### Computed values of transverse speed of sound, Poisson's ratio, longitudinal speed of sound and Young's modulus for elemental crystals

Values of transverse speed of sound, Poisson's ratio, longitudinal speed of sound and Young's modulus are given for 11 elemental crystals. All were obtained from PET-OMat-S calculations performed with UPET 0.3.1.

| crystal | structure | transverse speed of sound (km/s) | Poisson's ratio | longitudinal speed of sound (km/s) | Young's modulus (GPa) |
|---|---|---|---|---|---|
| Tl | hcp | 0.5 | 0.457 | 1.71 | 7.26 |
| Ag | hcp | 1.6 | 0.371 | 3.46 | 67.56 |
| Y | fcc | 1.9 | 0.298 | 3.54 | 42.68 |
| Cu | hcp | 2.3 | 0.349 | 4.81 | 129.64 |
| Ge | I4_1/amd | 2.8 | 0.216 | 4.63 | 117.51 |
| Ge | P6_3/mmc | 2.8 | 0.190 | 4.59 | 96.66 |
| Sc | hcp | 2.9 | 0.289 | 5.24 | 63.41 |
| Mg | P6_3/mmc | 3.1 | 0.262 | 5.39 | 41.98 |
| Mg | C2/m | 3.2 | 0.254 | 5.49 | 44.24 |
| Fe | hcp | 3.8 | 0.239 | 6.46 | 322.49 |
| Si | Ia-3 | 4.5 | 0.244 | 7.71 | 126.71 |

A higher Poisson's ratio tends to accompany a lower transverse speed of sound, though not in every case. Contrary to this tendency, the transverse speed of sound of Mg (C2/m) (3.2 km/s) is higher than that of Ge (P6_3/mmc) (2.8 km/s), even though the Poisson's ratio of Mg (C2/m) (0.254) is higher than that of Ge (P6_3/mmc) (0.190).